Calculations with PBE+U in GPAW gave density of states near the Fermi level, maximum atomic spin moment and degree of spin polarisation near the Fermi level for 6 crystals of space group P4/mmm, as tabulated below. Geometries come from an earlier relaxation with PBE.

```json
[
  {"crystal": "Ba2TiVO6", "DOS within 0.2 eV of the Fermi level (states/eV per atom)": 0.150, "max. spin moment of an atom (μB)": 1.14, "degree of spin polarisation (%)": 100},
  {"crystal": "Ca2TiCrO6", "DOS within 0.2 eV of the Fermi level (states/eV per atom)": 0.167, "max. spin moment of an atom (μB)": 2.16, "degree of spin polarisation (%)": 10},
  {"crystal": "Ba2HfVO6", "DOS within 0.2 eV of the Fermi level (states/eV per atom)": 0.187, "max. spin moment of an atom (μB)": 1.17, "degree of spin polarisation (%)": 100},
  {"crystal": "TiMnPb2O6", "DOS within 0.2 eV of the Fermi level (states/eV per atom)": 0.223, "max. spin moment of an atom (μB)": 3.35, "degree of spin polarisation (%)": 55},
  {"crystal": "La2TiMnO6", "DOS within 0.2 eV of the Fermi level (states/eV per atom)": 0.305, "max. spin moment of an atom (μB)": 4.07, "degree of spin polarisation (%)": 19},
  {"crystal": "TiCrPb2O6", "DOS within 0.2 eV of the Fermi level (states/eV per atom)": 0.362, "max. spin moment of an atom (μB)": 2.61, "degree of spin polarisation (%)": 78}
]
```

Crystals with a higher density of states near the Fermi level mostly have a larger maximum atomic spin moment as well. An exception: Ba2HfVO6 has a density of states near the Fermi level of 0.187 states/eV per atom against 0.167 states/eV per atom for Ca2TiCrO6, so the higher value, but a maximum atomic spin moment of 1.17 μB against 2.16 μB, which is smaller. Of all entries, La2TiMnO6 shows the largest maximum atomic spin moment and Ba2TiVO6 the smallest: 4.07 μB against 1.14 μB.